Calculations with PBE, performed in Quantum ESPRESSO 7.5, provide the work function, density of states near the Fermi level and surface energy of the 11 films that contain palladium shown below.

| crystal | crystal structure | film | work function (eV) | DOS within 0.2 eV of the Fermi level (states/eV per atom) | surface energy (J/m²) |
|---|---|---|---|---|---|
| PdBiSb(001) | P-1 | 19.0 Å | 3.945 | 0.5 | 0.337 |
| PdSe(11-20) | NiAs type | 3.9 Å | 4.716 | 1.0 | 0.364 |
| PdBi2(001) | C2/m | 5.6 Å | 4.138 | 0.6 | 0.397 |
| PdPtTe2(11-20) | R3m | 6.0 Å | 4.837 | 0.6 | 0.423 |
| NiPdSiGe(110) | Pmm2 | 9.4 Å | 4.658 | 0.3 | 0.637 |
| PdBi(11-20) | NiAs type | 8.6 Å | 4.282 | 0.5 | 0.659 |
| ScZnAlPd(110) | F-43m | 11.3 Å | 3.986 | 0.5 | 1.190 |
| TiPdSi2(010) | P2_1/m | 5.3 Å | 4.356 | 0.7 | 1.366 |
| Cu2Pd5(100) | C2/m | 5.5 Å | 4.864 | 1.4 | 1.562 |
| Pd3Pt2(001) | Immm | 20.9 Å | 4.909 | 2.1 | 1.663 |
| Co2Pd(10-10) | CdI2 type | 9.1 Å | 4.657 | 1.0 | 1.879 |

As a rule, though with some exceptions, the density of states near the Fermi level is higher for crystals whose work function is larger. Against this tendency, the density of states near the Fermi level of NiPdSiGe(110) is lower than that of PdBi2(001), 0.3 states/eV per atom as opposed to 0.6 states/eV per atom, even though NiPdSiGe(110) has the larger work function of the two (4.658 eV as opposed to 4.138 eV). PdPtTe2(11-20) likewise departs from the trend. Its work function (4.837 eV) is larger than that of Co2Pd(10-10) (4.657 eV), while its density of states near the Fermi level, at 0.6 states/eV per atom, is lower than the 1.0 states/eV per atom of Co2Pd(10-10). Values of the density of states near the Fermi level extend from 2.1 states/eV per atom in the case of Pd3Pt2(001) to 0.3 states/eV per atom in the case of NiPdSiGe(110).